## Table: volume per atom and elastic constant C12 of crystals of three elements

The table lists volume per atom and elastic constant C12 for 11 crystals of three elements. All values were calculated with EAM in LAMMPS.

| crystal | structure | volume per atom (Å³) | C12 (GPa) |
|---|---|---|---|
| Fe2CoNi | R3m | 11.328 | 103 |
| Fe2CoNi | P3m1 | 11.340 | 150 |
| Fe2Co3Cu3 | P4mm | 11.614 | 121 |
| Fe4Ni7Pt5 | P-4m2 | 11.889 | 174 |
| Al2Co5Pt | R-3m | 12.278 | 147 |
| Fe2NiPd | P4/mmm | 12.464 | 134 |
| FeNi3Pt4 | P4mm | 12.680 | 185 |
| Fe2Co3Pt3 | R3m | 12.737 | 153 |
| Co2PdPt | P4mm | 13.006 | 135 |
| FeCo2Au4 | R-3m | 14.582 | 144 |
| TiTaW2 | P4/mmm | 16.685 | 120 |

The elastic constant C12 ranges from 103 GPa for Fe2CoNi (R3m) to 185 GPa for FeNi3Pt4. There is no clear link between elastic constant C12 and volume per atom in these data. 5 crystals here contain platinum. Their mean elastic constant C12 is 159 GPa. For the others, it is 129 GPa.